**Crystals that contain tungsten and their maximum atomic spin moment and formation energy**

For 15 crystals that contain tungsten, we calculated the maximum atomic spin moment and formation energy with r2SCAN as implemented in VASP.

| crystal | structure | max. spin moment of an atom (μB) | formation energy (eV/atom) |
|---|---|---|---|
| Ti3WO8 | C2/m | 0.9 | −3.0078 |
| Ti2VWO8 | Cmm2 | 1.9 | −2.8879 |
| Ba2WMoO6 | Fm-3m | 1.9 | −2.6902 |
| Sr2WMoO6 | Fm-3m | 1.9 | −2.6664 |
| Nb2VWO8 | Cmm2 | 2.0 | −2.6625 |
| Ba2NiWO6 | Fm-3m | 1.7 | −2.6506 |
| Ca2NiWO6 | I4/m | 1.7 | −2.6202 |
| BaWMoO6 | P312 | 1.6 | −2.5043 |
| NiWO4 | P2/c | 1.7 | −1.9977 |
| CoWPb2O6 | Fm-3m | 2.7 | −1.6886 |
| Sr2FeWSe6 | Fm-3m | 3.6 | −0.8425 |
| MnWB4 | P2_1/m | 2.9 | −0.2562 |
| HfVW2Si4 | Pm | 1.3 | −0.2435 |
| TiAl3Co3W | R-3m | 1.6 | −0.1695 |
| AlFe2W | Heusler | 0.7 | −0.0311 |

The maximum atomic spin moment is largest for Sr2FeWSe6 and smallest for AlFe2W. The data give no clear sign that the maximum atomic spin moment depends on the formation energy. Calculations such as these cannot show whether every crystal in the set can be made. Some are known only on paper.